The table below lists the maximum atomic spin moment and density of states near the Fermi level of 9 crystals of three elements, as calculated with r2SCAN in VASP. The mean atomic mass is included for reference. It is derived from the composition, not calculated.

```
crystal                   max. spin moment of an atom (μB)  mean atomic mass (u)  DOS within 0.2 eV of the Fermi level (states/eV per atom)
NiBiO3 (Imma)                                         0.99                 63.13                                                        0.2
Ti2TaN3 (P-6m2)                                       0.69                 53.12                                                        0.3
Co3Ni4Cu3 (P3m1)                                      1.97                 60.22                                                        0.8
CaVO3 (cubic perovskite)                              0.95                 27.80                                                        0.3
MnPtSi (half-Heusler)                                 3.77                 92.70                                                        0.5
BaCuO2 (Pmma)                                         0.52                 58.22                                                        0.3
ZnCuO2 (I4_1/amd)                                     0.62                 40.23                                                        0.2
Co3Ni3Ir (R3m)                                        1.98                 77.87                                                        1.1
HfVO4 (R-3m)                                          1.14                 48.90                                                        0.5
```

Of all entries, the maximum atomic spin moment is largest for MnPtSi and smallest for BaCuO2, the values being 3.77 μB and 0.52 μB respectively. For most pairs of crystals in the table, the one with the higher density of states near the Fermi level also has the larger maximum atomic spin moment. The tendency does not hold for BaCuO2 and NiBiO3. With a density of states near the Fermi level of 0.3 states/eV per atom, BaCuO2 exceeds NiBiO3 (0.2 states/eV per atom) in this respect, but its maximum atomic spin moment of 0.52 μB is smaller than that of NiBiO3, which is 0.99 μB. Of the crystals listed, 5 contain oxygen. Their maximum atomic spin moment averages 0.84 μB, while the remaining crystals average 2.10 μB.